The minimum direct gap and lattice parameter a given below for 8 crystals of space group Fm-3m that contain bromine were obtained from r2SCAN calculations performed with GPAW.

| crystal | minimum direct gap (eV) | a (Å) |
|---|---|---|
| Cs3BiBr6 | 3.82 | 12.44 |
| Rb2SnBr6 | 1.67 | 10.75 |
| Cs3YBr6 | 4.78 | 12.32 |
| K3SbBr6 | 3.17 | 11.70 |
| Cs3SbBr6 | 3.17 | 12.32 |
| Cs3InBr6 | 3.40 | 12.07 |
| Rb3SbBr6 | 3.16 | 11.98 |
| K2CuSbBr6 | 1.63 | 10.83 |

The minimum direct gap and the lattice parameter a are positively correlated in this set, in that a larger minimum direct gap usually goes together with a larger lattice parameter a. A comparison of Cs3InBr6 and Cs3SbBr6 runs against this tendency. Cs3InBr6 has the larger minimum direct gap of the two (3.40 eV against 3.17 eV), while its lattice parameter a (12.07 Å) is smaller than that of Cs3SbBr6 (12.32 Å).

Across the table, the minimum direct gap is largest for Cs3YBr6 (4.78 eV) and smallest for K2CuSbBr6 (1.63 eV). The 4 crystals that contain caesium have a mean minimum direct gap of 3.79 eV, compared with 2.41 eV for the remainder. In the series K3SbBr6 3.17 eV, Rb3SbBr6 3.16 eV, Cs3SbBr6 3.17 eV, only one element is replaced by members further down its group, but the minimum direct gap follows no uniform direction.